Here we look at 16 crystals with the cubic perovskite structure. Their volume per atom and band gap, as listed below, are results of calculations with HSE06, performed in the unnamed code. We should point out that the mean atomic mass is simply obtained from the formula and was not calculated.

| crystal | mean atomic mass (u) | volume per atom (Å³) | band gap (eV) |
|---|---|---|---|
| CaSiO3 | 23.2 | 9.079 | 5.90 |
| LaAlO3 | 42.8 | 10.770 | 4.88 |
| BaZrO3 | 55.3 | 14.734 | 4.72 |
| LuAlO3 | 50.0 | 9.765 | 4.67 |
| SrTiO3 | 36.7 | 11.815 | 3.36 |
| CaGeO3 | 32.1 | 10.386 | 2.81 |
| BaSnO3 | 60.8 | 14.002 | 2.61 |
| SrGeO3 | 41.6 | 10.945 | 2.08 |
| BaTaO3 | 73.3 | 13.586 | 0.00 |
| SrTaO3 | 63.3 | 13.032 | 0.00 |
| BaScO3 | 46.1 | 14.541 | 0.00 |
| SrFeO3 | 38.3 | 11.281 | 0.00 |
| BaFeO3 | 48.2 | 12.238 | 0.00 |
| SrVO3 | 37.3 | 11.050 | 0.00 |
| BaNbO3 | 55.6 | 13.577 | 0.00 |
| SrPbO3 | 68.6 | 14.959 | 0.00 |

Broadly speaking, the volume per atom increases with the mean atomic mass in this set, so that a higher mean atomic mass generally means a larger volume per atom. Not every crystal fits this picture. For LuAlO3 the mean atomic mass is 50.0 u, which is higher than the 36.7 u of SrTiO3, but for SrTiO3 the volume per atom is 11.815 Å³, and that of LuAlO3, 9.765 Å³, is smaller. The same kind of deviation appears for SrTaO3 and BaScO3. The mean atomic mass is higher for SrTaO3 (63.3 u) than for BaScO3 (46.1 u), and yet SrTaO3 has the smaller volume per atom, 13.032 Å³ compared with 14.541 Å³. If we separate the 6 crystals that contain barium from the rest, we find an average volume per atom of 13.780 Å³ for this group and 11.308 Å³ for the remaining crystals. The volume per atom ranges from 9.079 Å³ for CaSiO3 to 14.959 Å³ for SrPbO3.